**Crystals of four elements: calculated mean nearest-neighbour distance, Young's modulus, density and bulk modulus**

The table lists the mean nearest-neighbour distance, Young's modulus, density and bulk modulus of 11 crystals of four elements, calculated with rigid-ion Morse in LAMMPS. Whether each of these crystals can be made is not shown by calculations of this kind. Some of them exist only on paper.

| crystal | structure | mean nearest-neighbour distance (Å) | Young's modulus (GPa) | density (g/cm³) | bulk modulus (GPa) |
|---|---|---|---|---|---|
| Si2GeSnO8 | C2/m | 1.8266 | 347 | 5.5 | 279.4 |
| Zr2TiSiO8 | Cmmm | 1.8955 | 320 | 4.8 | 266.0 |
| TiZn2SiO6 | P4/mmm | 1.9704 | 260 | 5.0 | 188.5 |
| MgZn3Ge2O8 | R-3m | 1.8362 | 231 | 5.8 | 180.2 |
| Ba3Zr2SnO9 | Cmmm | 2.2488 | 250 | 6.5 | 170.7 |
| Sc2SiGeO7 | C2/m | 1.7353 | 183 | 3.8 | 165.0 |
| Ba4ZrSn3O12 | Im-3m | 2.2331 | 238 | 6.9 | 159.8 |
| MgZn2SiO5 | P4/nmm | 1.7910 | 192 | 4.6 | 153.2 |
| TiCo2SnO6 | R3 | 1.9756 | 173 | 5.7 | 148.0 |
| MgZnSn4O10 | Amm2 | 1.9925 | 183 | 5.8 | 147.9 |
| TiSi2SnO8 | P-4m2 | 1.6498 | 72 | 2.3 | 102.7 |

Most crystals with a higher Young's modulus also show a higher bulk modulus, although the pattern is not strict. Against this tendency, MgZn2SiO5 combines a higher Young's modulus than Sc2SiGeO7 (192 GPa against 183 GPa) with a bulk modulus that is lower (153.2 GPa against 165.0 GPa). The highest Young's modulus in the table belongs to Si2GeSnO8 (347 GPa), the lowest to TiSi2SnO8 (72 GPa).